Using PBE+D3 in VASP, we calculated the band gaps of 6 crystals that contain caesium, and the results are collected in the table below. Each structure had first been relaxed with PBE, a separate method from that used for the calculations themselves. Unlike the other columns, the mean atomic mass was not calculated but simply read off the chemical formula. Band gaps calculated with PBE+D3 are usually smaller than measured ones.

| crystal | structure | mean atomic mass (u) | band gap (eV) |
|---|---|---|---|
| Cs2SnI6 | Fm-3m | 127.33 | 0.256 |
| CsSnI3 | cubic perovskite | 126.46 | 0.472 |
| Cs2RbSn3I9 | P-3m1 | 123.30 | 0.457 |
| CsRb2Sn3I9 | P-3m1 | 120.14 | 0.440 |
| CsLaS2 | R-3m | 83.98 | 2.512 |
| Cs2LiLaCl6 | P4/mmm | 62.44 | 3.455 |

The band gap spans the range from 0.256 eV for Cs2SnI6 to 3.455 eV for Cs2LiLaCl6. Where the band gap is larger, the mean atomic mass is usually lower. The trend is not without exceptions. The band gap of CsSnI3 is larger than that of CsRb2Sn3I9, 0.472 eV compared with 0.440 eV, but the mean atomic mass of CsSnI3 is higher: 126.46 u against 120.14 u.